Elastic constant C11, formation energy and elastic constant C13 of crystals that contain tin

For 9 crystals that contain tin, the table reports the elastic constant C11, formation energy and elastic constant C13. These are calculated values: CP2K was used with LDA throughout. The mean atomic mass needs no calculation. It is given by the formula of each crystal.

```
crystal,mean atomic mass (u),C11 (GPa),formation energy (eV/atom),C13 (GPa)
Si2SnC3 (I-4m2),35.15,443,0.1984,126.2
GeSnTe2 (P4/mmm),111.63,102,-0.1216,-0.2
GeSnSe2 (P4/mmm),87.32,118,-0.2626,8.8
Zn2Sn2TeSe3 (P4/mmm),91.59,142,-0.2731,27.2
CdSnTeSe (P4/mmm),109.42,103,-0.3183,26.4
GeSnS2 (P4/mmm),63.86,118,-0.3706,14.4
MgSnN2 (R3m),42.76,244,-0.4732,56.1
SnO (P4/nmm),67.35,107,-1.3872,13.7
ZnSnO2 (I4mm),54.02,132,-1.4482,56.8
```

The elastic constant C13 and the elastic constant C11 tend to go together in this table: a higher elastic constant C13 usually comes with a higher elastic constant C11. CdSnTeSe and GeSnSe2 go against this tendency. The elastic constant C13 of CdSnTeSe (26.4 GPa) is higher than that of GeSnSe2 (8.8 GPa), yet its elastic constant C11 (103 GPa) is lower than the elastic constant C11 of GeSnSe2 (118 GPa). The elastic constant C11 ranges from 102 GPa for GeSnTe2 to 443 GPa for Si2SnC3.